Density of states near the Fermi level and substitution energy of point defects in crystals that contain aluminium

The numbers below are calculated, not measured. They give density of states near the Fermi level and substitution energy for 8 point defects in crystals that contain aluminium, from r2SCAN runs in VASP 6.6.1.

| crystal | crystal structure | defect | DOS within 0.4 eV of the Fermi level (states/eV per atom) | substitution energy (eV) |
|---|---|---|---|---|
| AlAs | NiAs type | Zn-doped, cell of 36 atoms | 0.231 | 0.89 |
| AlCuPt2 | P4/mmm | Ni-doped, cell of 32 atoms | 0.290 | 0.16 |
| AlPd | CsCl type | Ni-doped, cell of 32 atoms | 0.329 | 0.60 |
| ScAl2 | cubic Laves | Ti-doped, cell of 24 atoms | 0.493 | 0.58 |
| ScAl | CsCl type | Au-doped, cell of 32 atoms | 0.511 | -0.50 |
| AlCo | CsCl type | Si-doped, cell of 32 atoms | 0.519 | 0.23 |
| AlPt3 | I4/mcm | Ni-doped, cell of 32 atoms | 0.524 | 0.45 |
| Al4RhRu3 | Im-3m | Ni-doped, cell of 32 atoms | 0.616 | 0.75 |

For density of states near the Fermi level, Ni-doped Al4RhRu3 is at the top with 0.616 states/eV per atom. Zn-doped AlAs is at the bottom with 0.231 states/eV per atom. There is no clear trend between substitution energy and density of states near the Fermi level in these crystals. The defects are neutral. Their energies are for atoms exchanged with the pure elements.